Calculated distance to the site's neighbours and change in volume per atom of point defects in crystals that contain silicon

Calculations with SevenNet-0 in SevenNet supply the distance to the site's neighbours and change in volume per atom of the 14 point defects in crystals that contain silicon shown below.

```
crystal     crystal structure                      defect  mean distance to neighbours (Å)  change in volume (%)
Si                    diamond                    3.12% Al                            2.452                  0.95
TiSiO4                   P2_1                     4.17% N                            1.730                  1.17
SiGe5N8                    Pm                      10% Sb                            2.005                  2.70
Mo2Si3Ge                 Amm2                    8.33% In                            2.755                  2.46
SiGe2Sn3N8                 Pm                     11.1% V                            1.839                 -1.57
Ti3TaSi8                 Amm2                    12.5% Sb                            2.767                  4.86
Si2N2O                 Cmc2_1  Mn-doped, cell of 40 atoms                            1.872                  1.64
Si7Sn                   I-42m  Co-doped, cell of 32 atoms                            2.192                 -1.15
Si10GeSn                   Cm  Al-doped, cell of 36 atoms                            2.471                  0.73
Si2Ge                      Cm  As-doped, cell of 24 atoms                            2.460                  0.46
Pt2Si3               P6_3/mmc  Fe-doped, cell of 30 atoms                            2.359                 -1.36
HfSiC2                   P3m1                     8.33% P                            2.400                  3.69
PdPt3Si3Ge                 Pm                    16.7% Al                            2.648                  0.71
Ti2V2Si7Ge                 C2                    14.3% Cu                            2.608                 -0.07
```

For the crystals listed, knowledge of the change in volume per atom gives little indication of the distance to the site's neighbours. The largest change in volume per atom in the table belongs to Ti3TaSi8 with 12.5% Sb (4.86 %). The smallest is that of SiGe2Sn3N8 with 11.1% V (-1.57 %).